## Calculated minimum direct gaps for crystals that contain sulfur

For 18 crystals that contain sulfur, the minimum direct gaps were calculated with PBEsol+D3(BJ), using GPAW, and are collected in the following table. The crystal structures had been relaxed with PBEsol before these calculations were made. The mean atomic mass is not a result of the calculations but follows directly from the formula.

```
crystal,structure,mean atomic mass (u),minimum direct gap (eV)
Na5InS4,P2_1/m,35.80,1.97
MgCd2S3,Imm2,57.55,1.66
Zn3CdSe2S2,P3m1,66.33,0.73
K4SeS,R-3m,44.57,2.22
Cd3SeS2,I-4m2,80.05,0.76
Sr4Te3S,Pm-3m,95.67,1.73
Ga2CdS4,I-4,54.30,2.20
NaLiIn4Ag2S8,C2,60.09,1.09
CsS3Cl,R3m,52.91,1.73
MgZn2CdS4,Cm,49.46,1.90
ZnCdSeS,Pmc2_1,72.21,0.94
CsS3F,R3m,49.62,1.71
ZnCdSeS,R3m,72.21,1.06
BaCSNCl,P2_1/m,46.17,4.02
MgS,rock salt,28.18,3.71
AlHS2,Pnma,23.03,3.50
ZnS,zinc blende,48.72,2.08
Zn3HgS4,Cm,65.62,1.12
```

The minimum direct gap is largest for BaCSNCl (4.02 eV) and smallest for Zn3CdSe2S2 (0.73 eV). The minimum direct gap and the mean atomic mass broadly run in opposite directions: the crystals with a larger minimum direct gap mostly have a lower mean atomic mass. Against this tendency, Sr4Te3S has a larger minimum direct gap than NaLiIn4Ag2S8 (1.73 eV against 1.09 eV) and still a higher mean atomic mass (95.67 u against 60.09 u). Likewise, Ga2CdS4 does not follow the tendency when set beside MgZn2CdS4. At 2.20 eV, its minimum direct gap is larger than the 1.90 eV of MgZn2CdS4, while its mean atomic mass (54.30 u) is higher than that of MgZn2CdS4 (49.46 u).